### Crystals of four elements and their calculated net spin moment per atom and formation energy

For 12 crystals of four elements, the net spin moment per atom and formation energy were calculated with PBE, using VASP 6.6.1. The results are given in the table below.

```
crystal               net moment per atom (μB)  formation energy (eV/atom)
Cs2MnPtI6 (P-3m1)                          0.3                       −0.85
Ni2PdRh11B6 (Cm)                           0.0                       −0.24
ScAl2Fe4Ni5 (P4/mmm)                       0.9                       −0.27
CoNiC2O6 (R-3)                             0.1                       −1.14
FeCoSiGe (P4mm)                            0.1                       −0.21
YCr6SiGe5 (Cmcm)                           0.0                       −0.23
Zr3Mn3SiGe2 (P-62m)                        0.8                       −0.63
Ti2TaVO8 (P1)                              0.2                       −2.82
BaFeRhSi9 (C2/c)                           0.0                       −0.29
MnFeCo3Pd3 (P4mm)                          1.6                       −0.04
Mn3Ga2InNi6 (P-3m1)                        1.0                       −0.22
TiTa2Ni4Pd5 (I4/mmm)                       0.0                       −0.43
```

The formation energy ranges from −2.82 eV/atom for Ti2TaVO8 to −0.04 eV/atom for MnFeCo3Pd3. Knowing the net spin moment per atom of a crystal in this table gives no clear indication of its formation energy.